Table of density, volume per atom and lattice parameter c for crystals of space group R3m that contain nitrogen

In the table I have put together the density, volume per atom and lattice parameter c of 11 crystals of space group R3m that contain nitrogen. I calculated every value myself in the unnamed plane-wave code at the r2SCAN+SOC level.

| crystal | density (g/cm³) | volume per atom (Å³) | c (Å) |
|---|---|---|---|
| AlBN2 | 3.332 | 8.20 | 13.969 |
| ScBN2 | 3.478 | 10.00 | 15.314 |
| TaMoCN | 11.623 | 10.82 | 15.430 |
| ZrTiCN | 6.115 | 11.21 | 15.476 |
| ZrNbCN | 7.432 | 11.74 | 15.807 |
| ZrHfCN | 9.977 | 12.31 | 16.016 |
| AgCSN | 3.038 | 22.68 | 17.422 |
| ZnAlSeN | 4.943 | 15.57 | 18.291 |
| In2PN | 5.597 | 20.37 | 19.164 |
| In2AsN | 6.155 | 21.49 | 19.714 |
| In2SbN | 6.291 | 24.11 | 21.299 |

There is a rough trend in the table. The crystals with a larger volume per atom usually also have a larger lattice parameter c. An example that breaks the pattern is AgCSN compared with In2PN. Its volume per atom (22.68 Å³) is larger than that of In2PN (20.37 Å³), and still its lattice parameter c (17.422 Å) is smaller than the 19.164 Å of In2PN. Averaged over the 3 crystals that contain indium, the volume per atom is 21.99 Å³. For the remaining crystals the average is 12.82 Å³.